Lattice parameter a and transverse speed of sound of crystals of space group P-43m that contain arsenic

The table below lists the lattice parameter a and transverse speed of sound of 14 crystals of space group P-43m that contain arsenic, as calculated with PET-MAD-S 1.6 in UPET.

| crystal | a (Å) | transverse speed of sound (km/s) |
|---|---|---|
| In4As3P | 6.05 | 2.171 |
| Ga4As3P | 5.62 | 2.911 |
| Ga4AsP3 | 5.50 | 3.245 |
| Ga4AsN3 | 4.80 | 3.680 |
| GaAl3As4 | 5.68 | 3.126 |
| Al4As3P | 5.63 | 3.510 |
| Ga4As3N | 5.38 | 2.863 |
| Ga4Sb3As | 6.02 | 2.414 |
| In4Sb3As | 6.43 | 1.910 |
| Ga4SbAs3 | 5.79 | 2.672 |
| B4SbAs3 | 4.91 | 4.448 |
| In4AsP3 | 5.95 | 2.390 |
| GaIn3As4 | 6.00 | 2.281 |
| Al3InAs4 | 5.78 | 2.879 |

The transverse speed of sound and the lattice parameter a tend to move in opposite directions: where the transverse speed of sound is higher, the lattice parameter a is mostly smaller. GaAl3As4 and Ga4As3N illustrate that the relation is not strict: GaAl3As4 has the higher transverse speed of sound of the two (3.126 km/s against 2.863 km/s), yet the larger lattice parameter a (5.68 Å against 5.38 Å). Going down the group in the series Al4As3P 3.510 km/s, Ga4As3P 2.911 km/s, In4As3P 2.171 km/s, the transverse speed of sound falls at each step. Separating the 5 crystals that contain indium from the others gives mean transverse speed of sound values of 2.326 km/s and 3.208 km/s respectively.